### Table of distance to the site's neighbours and change in volume per atom: point defects in crystals that contain carbon

This table holds distance to the site's neighbours and change in volume per atom of 12 point defects in crystals that contain carbon. Each value is a PBE result from VASP.

| crystal | crystal structure | defect | mean distance to neighbours (Å) | change in volume (%) |
|---|---|---|---|---|
| Zr3C2 | R3m | 7.14% Si | 2.55 | 2.329 |
| WSiC2 | P6_3mc | 25% Bi | 2.53 | 10.577 |
| SiSnC2 | P6_3mc | 25% Bi | 2.53 | 7.205 |
| Si5Ge4C | I-4m2 | 20% Ga | 2.49 | 1.621 |
| NbVCN | P3m1 | 11.1% Pb | 2.40 | 2.614 |
| Nb2AlC | R-3m | P-doped, cell of 28 atoms | 2.35 | 3.045 |
| Hf3CN2 | P-3m1 | O-doped, cell of 24 atoms | 2.34 | −0.608 |
| Al2CO | Ima2 | As-doped, cell of 32 atoms | 2.33 | 5.117 |
| Ta3CN2 | R32 | O-doped, cell of 24 atoms | 2.28 | 0.171 |
| NbWCN | P3m1 | 11.1% Ta | 2.24 | 0.015 |
| TaSiC2 | P3m1 | 12.5% N, +4.5% biaxial strain in the (0001) plane | 2.05 | −1.509 |
| SiC | R3m | 4.76% B | 1.95 | 1.072 |

10.577 % for WSiC2 with 25% Bi is the largest change in volume per atom listed. The smallest is −1.509 %, for TaSiC2 with 12.5% N. The table shows a tendency: a larger distance to the site's neighbours goes mostly with a larger change in volume per atom. The tendency does not always hold. For Si5Ge4C with 20% Ga, the distance to the site's neighbours is larger than for As-doped Al2CO (2.49 Å against 2.33 Å), and still its change in volume per atom is smaller (1.621 % against 5.117 %). Also against the tendency: O-doped Hf3CN2 has a larger distance to the site's neighbours than SiC with 4.76% B (2.34 Å and 1.95 Å), while its change in volume per atom is smaller (−0.608 % and 1.072 %). Split the table into the 4 crystals that contain nitrogen and the rest. The mean change in volume per atom is 0.548 % in the first group and 3.682 % in the second.